## Maximum zone-centre phonon frequency without LO shift and Poisson's ratio in a set of crystals that contain strontium

The table below lists the maximum zone-centre phonon frequency without LO shift and Poisson's ratio of 8 crystals that contain strontium, all of which were calculated with PET-OMat-S in UPET.

\begin{tabular}{lrr}
\hline
crystal & max. phonon at Γ, no LO shift (cm⁻¹) & Poisson's ratio \\
\hline
SrAlSn (P-6m2) & 323.34 & 0.2349 \\
SrTiMnSe4 (Imma) & 233.18 & 0.3209 \\
Sr2NbAlO6 (P4/mmm) & 752.97 & 0.2349 \\
SrEuMg4Sb4 (P2/m) & 252.40 & 0.2206 \\
Sr2MgS3 (P-3m1) & 303.61 & 0.2701 \\
SrLiTiH6 (F-43m) & 1531.32 & 0.2548 \\
SrYbMg4Sb4 (P2/m) & 247.84 & 0.2954 \\
SrPtSn3 (I4mm) & 174.41 & 0.3722 \\
\hline
\end{tabular}

The two ends of the range of maximum zone-centre phonon frequency without LO shift are SrLiTiH6, with the highest maximum zone-centre phonon frequency without LO shift of 1531.32 cm⁻¹, and SrPtSn3, with the lowest maximum zone-centre phonon frequency without LO shift of 174.41 cm⁻¹. In most cases, the crystals with a higher maximum zone-centre phonon frequency without LO shift are the ones whose Poisson's ratio is lower, so the two properties tend to change in opposite directions.

When SrLiTiH6 and SrEuMg4Sb4 are compared, the tendency is reversed: SrLiTiH6 has the higher maximum zone-centre phonon frequency without LO shift, 1531.32 cm⁻¹ against 252.40 cm⁻¹, yet its Poisson's ratio is higher, 0.2548 against 0.2206. A useful comparison is between SrEuMg4Sb4 and SrYbMg4Sb4: their maximum zone-centre phonon frequency without LO shift is very similar at 252.40 cm⁻¹ and 247.84 cm⁻¹, while their Poisson's ratio is clearly different at 0.2206 and 0.2954.